## Crystals of the NiAs type and their calculated mean nearest-neighbour distance and lattice parameter c

For 12 crystals of the NiAs type, I calculated the mean nearest-neighbour distance and lattice parameter c with LDA, using the unnamed plane-wave code. The values are collected below.

```
crystal  mean nearest-neighbour distance (Å)   c (Å)
BaGe                                    3.34  9.5940
GaBi                                    2.93  7.2534
MgTe                                    2.92  6.7428
NbTe                                    2.77  7.3670
NbSe                                    2.60  6.9398
PdGe                                    2.54  5.3756
NbS                                     2.49  6.5574
TiS                                     2.43  6.3484
NiAs                                    2.40  4.8971
CoAs                                    2.35  4.9044
WN                                      2.16  5.7107
VC                                      2.08  5.0590
```

The largest mean nearest-neighbour distance in the table belongs to BaGe (3.34 Å), and the smallest to VC (2.08 Å). As a rule, though not without exceptions, a larger lattice parameter c goes together with a larger mean nearest-neighbour distance in this table. An exception is TiS: its lattice parameter c (6.3484 Å) is larger than that of PdGe (5.3756 Å), yet its mean nearest-neighbour distance (2.43 Å) is smaller than that of PdGe (2.54 Å). For NbS 2.49 Å, NbSe 2.60 Å, NbTe 2.77 Å, with one element exchanged down the periodic table, the mean nearest-neighbour distance increases monotonically.